### Longitudinal speed of sound and Young's modulus: values for crystals that contain zinc

The table below gives the longitudinal speed of sound and Young's modulus of 9 crystals that contain zinc, all calculated with WC in GPAW.

```
crystal    structure  longitudinal speed of sound (km/s)  Young's modulus (GPa)
ZnTe        wurtzite                                3.79                  62.02
ZnTe     zinc blende                                3.81                  63.10
LaZn       CsCl type                                3.64                  68.43
YZn        CsCl type                                4.41                  89.72
ZrZn3     Cu3Au type                                4.88                 132.19
HfZn       CsCl type                                4.12                 137.61
VZn3      Cu3Au type                                5.50                 186.86
ZnO        rock salt                                6.39                 189.28
NbZn3     Cu3Au type                                5.48                 202.78
```

No crystal in the table exceeds the longitudinal speed of sound of ZnO, which is 6.39 km/s, and none falls below that of LaZn, which is 3.64 km/s. A higher longitudinal speed of sound generally goes with a higher Young's modulus in this table, with some exceptions. Compared with LaZn, ZnTe (wurtzite) has the higher longitudinal speed of sound (3.79 km/s against 3.64 km/s) and yet the lower Young's modulus (62.02 GPa against 68.43 GPa). The 3 crystals that belong to the Cu3Au type have a mean longitudinal speed of sound of 5.29 km/s, against 4.36 km/s for the others.